Calculated formation energy, maximum atomic spin moment and volume per atom of crystals that contain tin

The formation energy, maximum atomic spin moment and volume per atom listed here for 10 crystals that contain tin are calculated values. We obtained them with PBE in VASP 6.6.1. The column with the mean atomic mass was not calculated. It is simply worked out from the chemical formula. With PBE, the calculated volumes are usually slightly larger than measured values, and the densities correspondingly slightly too low.

```
crystal      structure  formation energy (eV/atom)  max. spin moment of an atom (μB)  mean atomic mass (u)  volume per atom (Å³)
BaSrVSnO6         P3m1                      -2.249                              0.93                 49.06                  15.7
Zr3Cr3Si5Sn       Immm                      -0.490                              0.00                 57.40                  15.7
ScV6Sn6         P6/mmm                      -0.203                              0.00                 81.76                  18.4
V8RuSi2Sn4       I-42m                      -0.146                              0.00                 69.31                  16.0
Nb3V2Ga4Sn2       Pmmn                      -0.064                              0.00                 81.54                  17.9
Ni3Mo2Sn      P6_3/mmc                       0.037                              0.15                 81.11                  13.8
MnSnSb            Fddd                       0.039                              2.86                 98.47                  20.6
Mn7Ru8OsSn8     I4/mmm                       0.124                              3.46                 97.21                  18.0
VAl2Sn3         C222_1                       0.141                              1.04                 76.84                  22.0
Mn6InSn          P-6m2                       0.198                              1.81                 70.39                  14.0
```

- As a rule, the formation energy is higher where the maximum atomic spin moment is larger. This is a tendency, not a strict law.
- BaSrVSnO6 and Nb3V2Ga4Sn2 go against this tendency. BaSrVSnO6 has the larger maximum atomic spin moment of the two (0.93 μB against 0.00 μB), yet its formation energy (-2.249 eV/atom) is lower than that of Nb3V2Ga4Sn2 (-0.064 eV/atom).
- The same happens for MnSnSb and VAl2Sn3. Although MnSnSb has a larger maximum atomic spin moment (2.86 μB, against 1.04 μB for VAl2Sn3), its formation energy is lower, at 0.039 eV/atom compared with 0.141 eV/atom.